The effective electron mass, band gap and effective hole mass of crystals of space group I4_1/amd that contain oxygen

With r2SCAN in VASP 6.6.1, the effective electron mass, band gap and effective hole mass were calculated for 7 crystals of space group I4_1/amd that contain oxygen, and the table collects the results. The crystal structures had been relaxed beforehand with PBEsol. No calculation is needed for the mean atomic mass, which follows from the formula.

| crystal | electron mass (mₑ) | band gap (eV) | hole mass (mₑ) | mean atomic mass (u) |
|---|---|---|---|---|
| InPO4 | 0.4 | 3.9 | 4.7 | 35 |
| SnSiO4 | 0.3 | 3.1 | 2.5 | 35 |
| LuPO4 | 0.5 | 6.8 | 3.0 | 45 |
| SiGeO4 | 0.3 | 2.9 | 1.5 | 27 |
| LuVO4 | 1.2 | 3.3 | 6.9 | 48 |
| LuNbO4 | 1.0 | 4.5 | 1.5 | 55 |
| BSbO4 | 0.3 | 2.2 | 1.7 | 33 |

The mean atomic mass and the effective electron mass tend to increase together across the table. A counterexample is LuNbO4, whose mean atomic mass of 55 u is higher than the 48 u of LuVO4, while its effective electron mass, 1.0 mₑ, is smaller than the 1.2 mₑ found for LuVO4. Among the crystals, 3 contain lutetium. Their mean effective electron mass is 0.9 mₑ, that of the others 0.3 mₑ.